The rows hold 19 crystals that contain strontium. Their mean nearest-neighbour distance and band gap are calculated values, obtained with WC in Quantum ESPRESSO. Mean atomic masses follow from the formulas. They are not results of the calculations.

| crystal | mean nearest-neighbour distance (Å) | mean atomic mass (u) | band gap (eV) |
|---|---|---|---|
| SrHfSb2Te2 (P4mm) | 3.040 | 127.5 | 0.000 |
| SrHfSb2Se2 (P4mm) | 2.848 | 111.3 | 0.000 |
| SrTe (rock salt) | 3.298 | 107.6 | 1.570 |
| Sr3BiN (Pm-3m) | 2.802 | 97.2 | 0.215 |
| BaSrBrN (R3m) | 2.807 | 79.7 | 1.486 |
| BaSrNCl (R3m) | 2.765 | 68.6 | 1.452 |
| Sr4SeO3 (Pm-3m) | 2.751 | 59.7 | 2.472 |
| BaSrHfTiO6 (F-43m) | 2.155 | 54.7 | 2.509 |
| SrSnO3 (cubic perovskite) | 2.201 | 50.9 | 1.258 |
| BaSrZr2O6 (P4/mmm) | 2.245 | 50.3 | 3.219 |
| SrRuO3 (cubic perovskite) | 2.121 | 47.3 | 0.000 |
| BaSrZrTiO6 (F-43m) | 2.153 | 46.0 | 2.455 |
| SrNbO3 (cubic perovskite) | 2.179 | 45.7 | 0.000 |
| SrZrO3 (cubic perovskite) | 2.239 | 45.4 | 3.302 |
| SrF2 (fluorite) | 2.495 | 41.9 | 6.974 |
| SrTiO3 (I4/mcm) | 2.086 | 36.7 | 1.976 |
| SrTiO3 (R3m) | 2.070 | 36.7 | 1.945 |
| SrTiO3 (cubic perovskite) | 2.110 | 36.7 | 1.853 |
| SrH2 (fluorite) | 2.498 | 29.9 | 0.522 |

Crystals with a larger mean nearest-neighbour distance tend to have a higher mean atomic mass. SrH2 breaks the tendency. With 2.498 Å, its mean nearest-neighbour distance is larger than the 2.121 Å of SrRuO3. Its mean atomic mass of 29.9 u is lower than the 47.3 u of SrRuO3. Whether each of these crystals can be made is not shown by such calculations. Some are purely hypothetical.